**The band gap, density of states near the Fermi level, mean nearest-neighbour distance and work function of films with (110) faces**

This table collects calculated band gap, density of states near the Fermi level, mean nearest-neighbour distance and work function for 9 films with (110) faces. The calculations were carried out in VASP with r2SCAN.

```
crystal,crystal structure,film,band gap (eV),DOS within 0.2 eV of the Fermi level (states/eV per atom),mean nearest-neighbour distance (Å),work function (eV)
Al2RhIr(110),P4/mmm,8.4 Å,0.0,0.4,2.5370,5.02
LaB6(110),Pm-3m,11.7 Å,0.0,0.2,1.8657,4.97
NiSi(110),P2_13,9.5 Å,0.0,0.4,2.2938,4.84
Mo(110),bcc,15.5 Å,0.0,0.7,2.6858,4.57
MgIr2Si(110),Heusler,4.2 Å,0.0,0.7,2.5263,4.43
ScZn(110),CsCl type,11.7 Å,0.0,0.9,2.8591,3.94
ScAg(110),CsCl type,14.4 Å,0.0,0.9,2.8895,3.68
HfAl(110),Cmcm,12.3 Å,0.0,0.8,2.7256,3.21
SrHf5(110),P2/m,5.6 Å,0.0,1.2,2.8864,2.63
```

The data suggest that the mean nearest-neighbour distance tends to increase with the density of states near the Fermi level, even if not every crystal follows this. MgIr2Si(110) goes against this. Its density of states near the Fermi level is higher than that of Al2RhIr(110) (0.7 states/eV per atom against 0.4 states/eV per atom), yet its mean nearest-neighbour distance is smaller (2.5263 Å against 2.5370 Å). The mean nearest-neighbour distance is largest for ScAg(110), at 2.8895 Å, and smallest for LaB6(110), at 1.8657 Å.